Table of formation energy and mean nearest-neighbour distance for crystals of space group P2

For 17 crystals of space group P2, the formation energy and mean nearest-neighbour distance were calculated with SevenNet-0+D3(BJ), using SevenNet, and are listed below. The mean atomic mass is taken from the formula, not calculated.

| crystal | formation energy (eV/atom) | mean atomic mass (u) | mean nearest-neighbour distance (Å) |
|---|---|---|---|
| SiSn3O8 | −1.957 | 42.7 | 1.910 |
| ZrSiO4 | −2.963 | 30.6 | 1.723 |
| TiSiO4 | −2.913 | 23.3 | 1.681 |
| YScTa2O8 | −3.304 | 52.0 | 1.976 |
| ZrHfI8 | −1.274 | 128.5 | 2.786 |
| SiSnCO6 | −1.683 | 28.3 | 1.527 |
| HfSnCl8 | −1.575 | 58.1 | 2.395 |
| Si3GeO8 | −2.452 | 23.7 | 1.778 |
| ZrTiCl8 | −1.836 | 42.3 | 2.338 |
| TaNbBi2O8 | −2.223 | 68.3 | 2.011 |
| Y2TaNbO8 | −3.263 | 48.3 | 1.987 |
| YScTaNbO8 | −3.207 | 44.6 | 1.977 |
| HfSiO4 | −3.083 | 45.1 | 1.714 |
| ZrHfCl8 | −1.986 | 55.3 | 2.397 |
| SnSiO4 | −2.118 | 35.1 | 1.720 |
| Ag2Si2O5 | −1.854 | 39.1 | 1.783 |
| TaNbGa2O8 | −2.418 | 45.1 | 1.937 |

Crystals with a higher mean atomic mass tend to have a larger mean nearest-neighbour distance. The tendency does not hold for YScTa2O8 compared with ZrTiCl8. Although the mean atomic mass of YScTa2O8 is higher, at 52.0 u against 42.3 u, its mean nearest-neighbour distance of 1.976 Å is smaller than the 2.338 Å of ZrTiCl8. The comparison of HfSiO4 with Ag2Si2O5 gives a further exception. Although the mean atomic mass of HfSiO4 is higher (45.1 u against 39.1 u), its mean nearest-neighbour distance is smaller than that of Ag2Si2O5 (1.714 Å against 1.783 Å). The series TiSiO4 1.681 Å, ZrSiO4 1.723 Å, HfSiO4 1.714 Å varies a single element down its group. The mean nearest-neighbour distance rises at some steps and falls at others.